The table lists the band gap and lattice parameter c of 6 crystals of space group P4mm that contain iodine. All values were calculated with PBE in GPAW 26.7.0. Some of these crystals exist only on paper. Calculations of this kind do not show which can be made.

```
crystal,band gap (eV),c (Å)
Zr2Ge2PI,0.00,9.20
CsNaHI,3.07,7.77
RbNaHI,3.30,7.45
KNaHI,3.51,7.17
RbNaICl,3.72,7.56
KLiHI,3.90,6.96
```

The band gap is largest for KLiHI and smallest for Zr2Ge2PI. The values are 3.90 eV and 0.00 eV. Crystals with a larger lattice parameter c mostly have a smaller band gap. Check RbNaICl and RbNaHI for yourself. RbNaICl has the larger lattice parameter c (7.56 Å, against 7.45 Å for RbNaHI), yet its band gap (3.72 eV) is larger than that of RbNaHI (3.30 eV). One element moves down a group in the series KNaHI 3.51 eV, RbNaHI 3.30 eV, CsNaHI 3.07 eV. The band gap goes down every time.